Calculations with MACE-MPA-0 in MACE 0.3.16 gave the outward shift of the neighbours and maximum shift of a host atom of the 14 point defects in crystals that contain ruthenium shown below.

```
crystal,crystal structure,defect,mean outward shift of neighbours (Å),max. shift of a host atom (Å)
RuMo,WC type,"Ru-on-Mo antisite, +1.6% biaxial strain in the (0001) plane, cell of 36 atoms",-0.028,0.03
Ru4Si3Ge,R3,"Ge vacancy, cell of 31 atoms",-0.059,0.14
TiTaRu2,Heusler,"Ru vacancy, cell of 31 atoms",-0.110,0.14
RuSbAs,Pmn2_1,"Sb-on-As antisite, −1% biaxial strain in the (010) plane, cell of 24 atoms",0.101,0.15
TaNbRu6,P4/mmm,"Ta vacancy, cell of 31 atoms",-0.071,0.07
Sr2TiRuO6,P4/mmm,"O vacancy (next to 2 Ti), cell of 29 atoms",0.121,0.36
FeRu2Sn,Heusler,"Ru vacancy, cell of 31 atoms",-0.073,0.14
Al4CoNiRu2,R-3m,"Al vacancy (8-fold site), cell of 31 atoms",-0.036,0.08
Co3RuSi4,R3,"Co vacancy, cell of 31 atoms",-0.036,0.12
RuGe,CsCl type,"Ru vacancy, cell of 31 atoms",-0.040,0.04
PtRu3,Imm2,"Pt vacancy, cell of 35 atoms",-0.046,0.08
MgRuSn4,I4/mcm,"Ru-on-Mg antisite, cell of 24 atoms",-0.073,0.17
Ru3Sb,Cu3Au type,"Ru-on-Sb antisite, cell of 32 atoms",-0.079,0.08
Al2RhRu,P4/mmm,"Ru vacancy, cell of 31 atoms",-0.008,0.02
```

No crystal in the table exceeds the maximum shift of a host atom of the O vacancy in Sr2TiRuO6, which is 0.36 Å. None falls below that of the Ru vacancy in Al2RhRu, which is 0.02 Å. Within this set, the outward shift of the neighbours does not follow the maximum shift of a host atom in any recognizable way.